**Sulfur vacancies, calculated outward shift of the neighbours and maximum shift of a host atom**

For 17 sulfur vacancies, the outward shift of the neighbours and maximum shift of a host atom were computed at the PET-MAD-S 1.6+D3(BJ) level in UPET and are listed here.

| crystal | crystal structure | defect | mean outward shift of neighbours (Å) | max. shift of a host atom (Å) |
|---|---|---|---|---|
| TiS3 | P2_1/m | S vacancy (site 3 of 3), −1% biaxial strain in the (001) plane, cell of 31 atoms | -0.931 | 0.93 |
| SrBiS2F | – | S vacancy (5-fold site), sheet, cell of 19 atoms | -0.656 | 0.66 |
| In2SeS | R3m | S vacancy, cell of 27 atoms | -0.330 | 0.35 |
| ZnCd2HgS4 | P3m1 | S vacancy (next to 1 Cd and 3 Hg), cell of 31 atoms | -0.324 | 0.62 |
| Zn6SeS5 | P3m1 | S vacancy (site 2 of 5), cell of 35 atoms | -0.286 | 0.58 |
| Al2SeS | R3m | S vacancy, cell of 27 atoms | -0.253 | 0.29 |
| SiSnSe2S2 | C2 | S vacancy, +3% biaxial strain in the (001) plane, cell of 29 atoms | -0.214 | 0.62 |
| Al4TeSe2S | P3m1 | S vacancy, cell of 31 atoms | -0.170 | 0.17 |
| Sb4Te3S3 | – | S vacancy (3-fold site), sheet, cell of 19 atoms | -0.098 | 0.21 |
| ZnCdSeS | P3m1 | S vacancy, cell of 35 atoms | -0.020 | 0.93 |
| W4SeS7 | Cm | S vacancy (site 5 of 7), cell of 23 atoms | 0.026 | 0.06 |
| WS2 | P6_3/mmc | S vacancy, +2% biaxial strain in the (0001) plane, cell of 23 atoms | 0.037 | 0.08 |
| WMo3Se2S6 | Pmm2 | S vacancy (next to 1 Mo and 2 W), cell of 23 atoms | 0.040 | 0.08 |
| Mo2SeS3 | P3m1 | S vacancy (site 2 of 3), cell of 23 atoms | 0.056 | 0.09 |
| PtSnS4 | P2/m | S vacancy (next to 2 Pt and 1 Sn), −2.25% biaxial strain in the (001) plane, cell of 23 atoms | 0.077 | 0.27 |
| WMo3Se5S3 | P3m1 | S vacancy (site 3 of 3), cell of 35 atoms | 0.145 | 0.21 |
| WMoSe2S2 | P3m1 | S vacancy (site 1 of 4), cell of 35 atoms | 0.147 | 0.17 |

In most cases, the crystals with the larger outward shift of the neighbours showed the smaller maximum shift of a host atom. An exception to this was found in the S vacancy in ZnCdSeS compared with the S vacancy in In2SeS: -0.020 Å against -0.330 Å for the outward shift of the neighbours, which is larger for the S vacancy in ZnCdSeS, but 0.93 Å against 0.35 Å for the maximum shift of a host atom, which is larger for the S vacancy in ZnCdSeS. The mean maximum shift of a host atom was 0.71 Å among the 3 crystals that contain zinc and 0.30 Å among the rest.